## The minimum direct gap, mean nearest-neighbour distance and density of crystals that contain germanium

Below are calculated minimum direct gap, mean nearest-neighbour distance and density for 13 crystals that contain germanium. The calculations used PBEsol and ran in VASP. The mean atomic mass is simply worked out from the chemical formula, not from the calculations.

| crystal | minimum direct gap (eV) | mean nearest-neighbour distance (Å) | density (g/cm³) | mean atomic mass (u) |
|---|---|---|---|---|
| Mg3SiGe2N6 (C2/m) | 2.82 | 2.02 | 5.0 | 27.5 |
| Ge3SnO8 (R-3) | 1.19 | 1.91 | 6.9 | 38.7 |
| GeSe2 (C222_1) | 1.09 | 2.38 | 4.3 | 76.9 |
| GePbB2O6 (R-3) | 4.30 | 1.55 | 6.0 | 39.7 |
| HfGeO4 (F-43m) | 4.65 | 1.77 | 3.5 | 52.5 |
| ZrSi2GeO8 (P-1) | 2.53 | 1.81 | 5.1 | 29.0 |
| ZrSi2GeO8 (P3) | 4.63 | 1.66 | 2.6 | 29.0 |
| Ge3SnO7 (C2) | 2.02 | 1.82 | 5.6 | 40.8 |
| Si3GeC2 (Cmc2_1) | 1.35 | 1.97 | 3.8 | 30.2 |
| Zr2GeSnO8 (Amm2) | 1.63 | 1.97 | 6.3 | 41.8 |
| Ti2SiGeO8 (C2/m) | 1.13 | 1.85 | 4.7 | 27.0 |
| Ti3GeO8 (C2) | 3.56 | 1.78 | 2.0 | 28.7 |
| ZrHfGe2O8 (P422) | 3.72 | 1.86 | 7.4 | 45.2 |

At the top for mean nearest-neighbour distance stands GeSe2, with 2.38 Å. At the bottom stands GePbB2O6, with 1.55 Å. In most cases, the crystal with the larger minimum direct gap has the smaller mean nearest-neighbour distance. Mg3SiGe2N6 and Ti2SiGeO8 go against the trend. The minimum direct gap is 2.82 eV for Mg3SiGe2N6 and 1.13 eV for Ti2SiGeO8. But the mean nearest-neighbour distance is 2.02 Å for Mg3SiGe2N6 and 1.85 Å for Ti2SiGeO8, so it is larger for Mg3SiGe2N6.